Below you'll find longitudinal speed of sound, Young's modulus, formation energy and transverse speed of sound of 10 crystals that contain cobalt, as calculated with SevenNet-0 in SevenNet 0.13.0.

```
crystal           structure  longitudinal speed of sound (km/s)  Young's modulus (GPa)  formation energy (eV/atom)  transverse speed of sound (km/s)
Ta2Co12P7               P-6                                5.59                    132                     -0.6695                               2.3
CoRuSi2                P2_1                                5.98                    150                     -0.6273                               2.7
AlGa2Co3             I4/mmm                                5.82                    170                     -0.4150                               2.8
Ti4V4Mn4Fe3Co          I4mm                                5.67                     58                     -0.3397                               1.7
Co4Se5S3                 R3                                5.15                    123                     -0.2892                               2.7
FeCoPt                 Imm2                                4.18                    128                     -0.1370                               1.9
TiCoSb         half-Heusler                                4.61                     91                      0.0240                               2.1
FeCo2Ni                P3m1                                5.69                    222                      0.0688                               3.0
CoNiCu2               I-4m2                                5.05                    125                      0.1027                               2.3
Co4Rh3Ru5                C2                                5.03                    125                      0.1257                               2.0
```

In general, a higher transverse speed of sound comes with a higher Young's modulus in this table. Against the tendency, Co4Se5S3 and FeCoPt stand the other way round in Young's modulus: Co4Se5S3 has the higher transverse speed of sound (2.7 km/s vs. 1.9 km/s), but a Young's modulus of 123 GPa, which is lower than 128 GPa. The highest transverse speed of sound in the table belongs to FeCo2Ni at 3.0 km/s, and the lowest to Ti4V4Mn4Fe3Co at 1.7 km/s.